**Comparison of sheets that contain selenium by calculated electron affinity and ionisation energy**

The table reports electron affinity and ionisation energy for 13 sheets that contain selenium. These values were not measured but calculated, with LDA in GPAW. The calculations were carried out on structures that had already been relaxed with PBE+D3(BJ).

<table>
<tr><th>crystal</th><th>form</th><th>electron affinity (eV)</th><th>ionisation energy (eV)</th></tr>
<tr><td>BiSb3Te4Se2</td><td>single layer</td><td>4.62</td><td>5.25</td></tr>
<tr><td>Ga2TeSe</td><td>4 layers</td><td>4.11</td><td>4.71</td></tr>
<tr><td>Bi2Sb4Te6Se3</td><td>2 layers</td><td>4.50</td><td>4.95</td></tr>
<tr><td>ScSbTe2Se</td><td>single layer</td><td>4.82</td><td>4.97</td></tr>
<tr><td>ScGeSbSe4</td><td>parallel, Se over Se</td><td>5.11</td><td>5.17</td></tr>
<tr><td>GaInSe2</td><td>3 layers</td><td>4.64</td><td>5.40</td></tr>
<tr><td>MoSe2</td><td>3 layers</td><td>4.35</td><td>5.22</td></tr>
<tr><td>GaIn3Se4</td><td>2 layers</td><td>4.66</td><td>5.59</td></tr>
<tr><td>ZrSn2Se6</td><td>2 layers</td><td>5.83</td><td>5.91</td></tr>
<tr><td>ZrHfSe4</td><td>single layer</td><td>5.38</td><td>5.70</td></tr>
<tr><td>BiSbTeSe2</td><td>turned 180°, Se over Te</td><td>5.03</td><td>5.56</td></tr>
<tr><td>BiSbTe2Se</td><td>3 layers</td><td>4.61</td><td>4.92</td></tr>
<tr><td>Sb4Te3Se3</td><td>2 layers</td><td>4.91</td><td>5.16</td></tr>
</table>

Crystals with a larger electron affinity tend to have a higher ionisation energy as well. One deviation is seen for ScGeSbSe4 compared with GaIn3Se4: the electron affinity is larger for ScGeSbSe4 (5.11 eV) than for GaIn3Se4 (4.66 eV), whereas the ionisation energy of ScGeSbSe4 (5.17 eV) is lower than that of GaIn3Se4 (5.59 eV). For the remaining crystals the mean ionisation energy is 5.50 eV, whereas for the 7 crystals that contain tellurium it is 5.07 eV.